Calculated work function and surface energy of films that contain niobium

The table lists the work function and surface energy of 12 films that contain niobium. All values were calculated with PBE in VASP 6.6.1.

| crystal | crystal structure | film | work function (eV) | surface energy (J/m²) |
|---|---|---|---|---|
| NbMoN2(11-20) | P3m1 | 7.3 Å | 3.9 | 2.5 |
| TiTa2NbC4(11-20) | R3m | 6.3 Å | 4.1 | 3.3 |
| Ta2NbC3(10-10) | P-3m1 | 11.0 Å | 4.2 | 3.2 |
| NbVAs4(010) | Cm | 6.7 Å | 4.5 | 1.4 |
| HfNb3N4(100) | Imm2 | 6.0 Å | 3.8 | 2.4 |
| NbW(001) | Cmme | 9.2 Å | 4.5 | 2.2 |
| NbVAsP(100) | Imm2 | 10.0 Å | 4.6 | 2.3 |
| NbMo2CN2(11-20) | P3m1 | 7.3 Å | 4.3 | 2.5 |
| Ta2NbGe6(001) | C222 | 6.8 Å | 4.3 | 1.8 |
| Ta2NbSi6(001) | C222 | 6.6 Å | 4.2 | 2.4 |
| NbNi3(100) | Pmmn | 4.3 Å | 4.8 | 2.1 |
| TiNbRu2(110) | Heusler | 6.6 Å | 4.5 | 2.2 |

Crystals with a larger work function mostly have a lower surface energy. NbVAsP(100) and Ta2NbGe6(001) go against this tendency. The work function of NbVAsP(100) is larger, at 4.6 eV against 4.3 eV. Yet its surface energy is higher, at 2.3 J/m² against 1.8 J/m². 3 crystals in the table contain nitrogen. Their mean work function is 4.0 eV. The mean for the other crystals is 4.4 eV. No crystal in the table has a work function above that of NbNi3(100), which is 4.8 eV. None has a work function below that of HfNb3N4(100), which is 3.8 eV.